The following table reports the defect formation energy, outward shift of the neighbours and maximum shift of a host atom of 19 point defects in crystals that contain potassium. All values were computed at the PET-OMat-S level with UPET.

| crystal | crystal structure | defect | defect formation energy (eV) | mean outward shift of neighbours (Å) | max. shift of a host atom (Å) |
|---|---|---|---|---|---|
| KLiTa2O6 | R3 | Li-on-Ta antisite (site 2 of 2), cell of 30 atoms | 11.181 | 0.218 | 0.45 |
| CsK3IBr3 | Pm-3m | Cs vacancy, cell of 31 atoms | 3.144 | 0.009 | 0.16 |
| KAuCl4 | P2_1/c | Cl vacancy (site 2 of 4), cell of 23 atoms | 1.694 | 0.075 | 0.25 |
| K4HgP2 | R-3m | P-on-Hg antisite, cell of 28 atoms | 0.428 | -0.529 | 0.95 |
| K4ZnP2 | R-3m | Zn vacancy, +1% biaxial strain in the (0001) plane, cell of 27 atoms | 1.995 | -1.050 | 1.05 |
| K2AgBi | Cmcm | Ag-on-Bi antisite, cell of 32 atoms | 1.891 | -0.041 | 0.25 |
| RbKH2 | R-3m | Rb vacancy, cell of 27 atoms | 1.767 | 0.200 | 0.21 |
| KNaMg2As2 | P4mm | Na-on-Mg antisite, cell of 24 atoms | 1.142 | 0.119 | 0.22 |
| K2Te | antifluorite | Te vacancy, cell of 23 atoms | 0.675 | 0.054 | 0.05 |
| KScTeS | R3m | K vacancy, cell of 27 atoms | 1.664 | 0.007 | 0.11 |
| KCuH3 | I4/mcm | H vacancy (1-fold site), cell of 29 atoms | 0.202 | 0.377 | 0.51 |
| KNaLi2Se2 | P4mm | K-on-Na antisite, cell of 24 atoms | -0.192 | 0.025 | 0.09 |
| KMgScN2 | P-4m2 | Mg vacancy, cell of 39 atoms | 4.152 | 0.158 | 0.35 |
| K5Br2Cl3 | C2/m | Br vacancy, cell of 29 atoms | 4.030 | 0.038 | 0.07 |
| KS | P-62m | S vacancy (site 2 of 2), cell of 35 atoms | 1.081 | -0.193 | 0.20 |
| KNaH2S2 | Pm | H vacancy (site 2 of 2), cell of 35 atoms | 1.181 | 0.051 | 0.80 |
| K2SnAs2S6 | P-3 | K vacancy, cell of 32 atoms | 2.830 | -0.068 | 0.37 |
| CsKIBr | Pmm2 | K vacancy, +1% biaxial strain in the (100) plane, cell of 31 atoms | 2.502 | 0.253 | 0.67 |
| KSn2Cl5 | I4/mcm | Cl vacancy (1-fold site), cell of 31 atoms | 2.850 | -0.475 | 0.70 |

In the present data, the maximum shift of a host atom gives no reliable indication of the outward shift of the neighbours.

The defects considered are in the neutral charge state. Their energies are given for atoms exchanged with the pure elements.